### Crystals of two elements: effective hole mass and minimum direct gap

Below are the effective hole mass and minimum direct gap of 9 crystals of two elements. All values come from calculations with r2SCAN+D3(BJ) in VASP 6.6.1. Structures used here come from an earlier relaxation with PBE+D3(BJ).

```
crystal           hole mass (mₑ)  minimum direct gap (eV)
PbO (Pmn2_1)               3.003                    2.184
Sb2Te3 (Pnma)              1.509                    0.620
Bi2Se3 (R-3m)              0.145                    0.403
Bi2S3 (Pnma)               1.415                    1.543
Bi2Te3 (R-3m)              0.070                    0.473
Sb2S3 (Pnma)               0.576                    1.345
HgS (P3_221)               1.004                    1.515
SnS2 (CdI2 type)           0.731                    2.171
Sb2Se3 (Pnma)              0.425                    1.021
```

At 3.003 mₑ, the effective hole mass of PbO is the largest in the set. That of Bi2Te3, 0.070 mₑ, is the smallest. In general, a larger minimum direct gap goes with a larger effective hole mass in this table. An exception is SnS2 against Sb2Te3: SnS2 has the larger minimum direct gap of the two (2.171 eV against 0.620 eV), yet its effective hole mass of 0.731 mₑ is smaller than that of Sb2Te3 (1.509 mₑ). Down one group of the periodic table, the series Sb2S3 0.576 mₑ, Sb2Se3 0.425 mₑ, Sb2Te3 1.509 mₑ shows an effective hole mass that goes up at some steps and down at others.